# A table of point defects in crystals that contain silicon and their change in volume per atom, distance to the site's neighbours and substitution energy

Below are calculated change in volume per atom, distance to the site's neighbours and substitution energy for 9 point defects in crystals that contain silicon. The calculations used LDA and ran in CP2K 2026.2.

```
crystal    crystal structure                      defect  change in volume (%)  mean distance to neighbours (Å)  substitution energy (eV)
Si4Ge3                  Imm2   B-doped, cell of 28 atoms                  −3.2                            2.062                       0.9
Si2Ge5Sn                P3m1   B-doped, cell of 32 atoms                  −2.9                            2.139                       1.0
NiSi2               fluorite  Co-doped, cell of 24 atoms                  −1.1                            2.279                      −0.7
Si5Ge2                  Imm2   P-doped, cell of 28 atoms                  −1.3                            2.321                       0.1
Si2Ge                   P3m1   P-doped, cell of 24 atoms                  −0.9                            2.332                       0.2
Si3Ge3Sn2               P3m1  Mn-doped, cell of 32 atoms                   0.0                            2.400                       1.7
Si5Sn                  P-3m1  Al-doped, cell of 36 atoms                   0.3                            2.494                       0.4
Si2Ge3Sn                P3m1  In-doped, cell of 24 atoms                   2.2                            2.548                       0.4
Si7Ge                   P3m1  Bi-doped, cell of 32 atoms                   1.9                            2.593                       1.6
```

In most cases, the crystal with the larger distance to the site's neighbours also has the larger change in volume per atom. P-doped Si5Ge2 and Co-doped NiSi2 go against the trend. The distance to the site's neighbours is 2.321 Å for P-doped Si5Ge2 and 2.279 Å for Co-doped NiSi2. But the change in volume per atom is −1.3 % for P-doped Si5Ge2 and −1.1 % for Co-doped NiSi2, so it is smaller for P-doped Si5Ge2. Each defect is neutral. Its energy is given for atoms exchanged with the pure elements.